Calculated values only: basal-plane product of resistivity and mean free path, density of states near the Fermi level and c-axis Drude plasma energy of 8 crystals that contain ruthenium, obtained with Quantum ESPRESSO at the PBEsol level. Mean atomic mass follows from the chemical formula alone and is given for comparison.

```
crystal,basal-plane product of resistivity and mean free path (×10⁻¹⁶ Ω m²),DOS within 0.2 eV of the Fermi level (states/eV per atom),mean atomic mass (u),c-axis Drude plasma energy (eV)
RuMoSiC (P3m1),8.3,0.97,59.3,2.98
Nb2CuRu (P4/mmm),7.9,0.79,87.6,3.67
RuSiGe (P4/nmm),26.1,0.28,67.3,4.02
TaRuGe (P4/nmm),11.1,0.61,118.2,4.17
TaAlNiRu (P4mm),8.4,0.84,91.9,4.65
TaAlRhRu (P4mm),11.0,0.58,103.0,5.20
PdRu (P4/nmm),4.2,1.01,103.7,5.23
Al2RhRu (P4/mmm),10.7,0.41,64.5,5.73
```

The density of states near the Fermi level mostly runs against the basal-plane product of resistivity and mean free path here, with some exceptions. Compare TaRuGe with Al2RhRu. The basal-plane product of resistivity and mean free path of TaRuGe is 11.1 ×10⁻¹⁶ Ω m², that of Al2RhRu 10.7 ×10⁻¹⁶ Ω m², and yet the density of states near the Fermi level of TaRuGe (0.61 states/eV per atom) is higher than that of Al2RhRu (0.41 states/eV per atom).